The table lists the maximum atomic spin moments of 8 crystals that contain phosphorus, as calculated with WC in SIESTA 5.4.2. Prior to these calculations, the structures were relaxed with PBEsol. The mean atomic mass is derived from the formula of each crystal rather than calculated.

| crystal | mean atomic mass (u) | max. spin moment of an atom (μB) |
|---|---|---|
| FeMoBiP (P3m1) | 98 | 1.391 |
| FeMoSbP (P3m1) | 76 | 1.134 |
| VMn2PO7 (Cm) | 28 | 4.328 |
| LiCoPO4 (I-4) | 23 | 2.595 |
| Mn2AsP (P2_1/c) | 54 | 1.574 |
| Mn2P2O7 (C2/m) | 26 | 4.593 |
| LiFePO4 (Pnma) | 23 | 3.572 |
| Fe3NiP2 (Pmn2_1) | 48 | 1.696 |

When the crystals are compared by maximum atomic spin moment, those with the larger values are mostly found to have a lower mean atomic mass. VMn2PO7 and LiCoPO4 go against this. Although the maximum atomic spin moment of VMn2PO7 (4.328 μB) is larger than that of LiCoPO4 (2.595 μB), a higher mean atomic mass is obtained for VMn2PO7: 28 u against 23 u. These results do not indicate which of the crystals can be made. Some of them have so far existed only on paper.